**Data set on carbon vacancies: defect formation energy, maximum shift of a host atom and maximum gap near the Fermi level**

Calculated values of defect formation energy, maximum shift of a host atom and maximum gap near the Fermi level are given for 7 carbon vacancies. All calculations were carried out in VASP at the PBE level.

| crystal | crystal structure | defect | defect formation energy (eV) | max. shift of a host atom (Å) | max. gap near the Fermi level (eV) |
|---|---|---|---|---|---|
| GeSiC2 | R3m | C vacancy (next to 3 Ge and 1 Si), cell of 27 atoms | 3.2 | 0.108 | 1.6 |
| Si2SnC3 | P3m1 | C vacancy (site 4 of 6), cell of 35 atoms | 3.9 | 0.247 | 0.4 |
| VSbC2 | R3m | C vacancy (4-fold site), cell of 27 atoms | −0.5 | 0.605 | 0.3 |
| SiC | P3m1 | C vacancy (site 3 of 5), cell of 39 atoms | 3.5 | 0.107 | 0.7 |
| Si6GeC5 | P31m | C vacancy (site 2 of 2), cell of 35 atoms | 3.0 | 0.199 | 0.4 |
| Si4SnC5 | R3m | C vacancy (site 4 of 5), cell of 39 atoms | 2.9 | 0.217 | 0.4 |
| MgCO3 | R-3c | C vacancy, cell of 39 atoms | 10.0 | 0.047 | 3.2 |

An inverse relation between maximum shift of a host atom and maximum gap near the Fermi level is observed: a larger maximum shift of a host atom mostly goes with a smaller maximum gap near the Fermi level. This does not hold for the C vacancy in GeSiC2 compared with the C vacancy in SiC. With a larger maximum shift of a host atom, 0.108 Å versus 0.107 Å, the C vacancy in GeSiC2 nonetheless has a larger maximum gap near the Fermi level, 1.6 eV versus 0.7 eV. Of the crystals listed, the C vacancy in VSbC2 has the largest maximum shift of a host atom, 0.605 Å, and the C vacancy in MgCO3 has the smallest maximum shift of a host atom, 0.047 Å.

Only neutral defects are treated, and atoms added or removed are exchanged with the pure elements.